Crystals of space group Pmn2_1 that contain arsenic compared by density, volume per atom and bulk modulus

The table lists the density, volume per atom and bulk modulus of 6 crystals of space group Pmn2_1 that contain arsenic, calculated with PBEsol in the unnamed plane-wave code. The mean atomic mass needs no calculation, since it follows from each formula.

```
crystal  density (g/cm³)  volume per atom (Å³)  mean atomic mass (u)  bulk modulus (GPa)
Ga2AsP             4.779                 21.31                 61.34                76.8
Al2SbAs            4.028                 25.83                 62.66                61.6
Al2AsP             3.071                 21.61                 39.96                79.3
GaInAs2            5.480                 25.33                 83.60                61.2
In2AsP             5.215                 26.71                 83.88                60.0
FeAsI              7.617                 18.72                 85.89                96.7
```

Bulk modulus and volume per atom mostly change in opposite directions, with higher bulk moduli going along with smaller volumes per atom. The trend does not always hold. Al2SbAs has a higher bulk modulus than GaInAs2 (61.6 GPa against 61.2 GPa), yet its volume per atom is larger: 25.83 Å³ compared with 25.33 Å³.

In Al2AsP 21.61 Å³, Ga2AsP 21.31 Å³, In2AsP 26.71 Å³, the volume per atom does not follow a single direction along the group. In2AsP and FeAsI mark the two ends of the range in volume per atom, with 26.71 Å³ and 18.72 Å³.